Properties of films that contain iridium: mean nearest-neighbour distance, work function and density of states near the Fermi level

The table lists the mean nearest-neighbour distance, work function and density of states near the Fermi level of 16 films that contain iridium, as calculated with PBE in the unnamed plane-wave code.

| crystal | crystal structure | film | mean nearest-neighbour distance (Å) | work function (eV) | DOS within 0.2 eV of the Fermi level (states/eV per atom) |
|---|---|---|---|---|---|
| TiCo3Ir3Si3Ge2(100) | – | 14 Å, Ti at the surface | 2.370 | 3.913 | 0.5 |
| CoNi2IrSi4(010) | – | 12 Å, Co at the surface | 2.299 | 4.388 | 0.5 |
| Ti2NiIrGe2(100) | Pmn2_1 | 5.8 Å | 2.472 | 4.488 | 0.7 |
| NiIrSi2(010) | Pmc2_1 | 17.9 Å | 2.333 | 4.691 | 0.3 |
| Ni3IrSi2Ge2(100) | I4mm | 11.6 Å | 2.388 | 4.744 | 0.4 |
| Ni3Ir(11-20) | R-3m | 5.2 Å | 2.403 | 4.772 | 2.1 |
| NiPd2IrGe2(010) | P2_1/m | 3.8 Å | 2.459 | 4.799 | 0.7 |
| Al4Cu3Ir2(100) | – | 9 Å, Ir at the surface | 2.390 | 4.854 | 0.5 |
| CuIr3Si2(100) | – | 8 Å, Cu at the surface | 2.426 | 4.871 | 0.6 |
| IrRu2(001) | C2/m | 6.2 Å | 2.621 | 5.014 | 1.4 |
| Rh5Ir(100) | C2/m | 13.3 Å | 2.679 | 5.087 | 1.4 |
| Co2Pt3Ir(11-20) | – | 8 Å, Ir at the surface | 2.581 | 5.138 | 1.3 |
| TaIr3(111) | Cu3Au type | 9.1 Å | 2.666 | 5.240 | 0.8 |
| IrWO4(001) | P2_1/c | 7.8 Å | 1.897 | 5.337 | 0.4 |
| IrMoO5(010) | Amm2 | 5.9 Å | 1.890 | 5.497 | 0.4 |
| IrWO5(110) | Amm2 | 6.8 Å | 1.812 | 6.493 | 0.4 |

In general, the density of states near the Fermi level is higher where the mean nearest-neighbour distance is larger. One exception is given by TaIr3(111) and Ni3Ir(11-20), with values of mean nearest-neighbour distance of 2.666 Å and 2.403 Å and values of density of states near the Fermi level of 0.8 states/eV per atom and 2.1 states/eV per atom. Here the crystal with the larger mean nearest-neighbour distance, TaIr3(111), has the lower density of states near the Fermi level. The mean nearest-neighbour distance is largest for Rh5Ir(100) and smallest for IrWO5(110), with values of 2.679 Å and 1.812 Å respectively.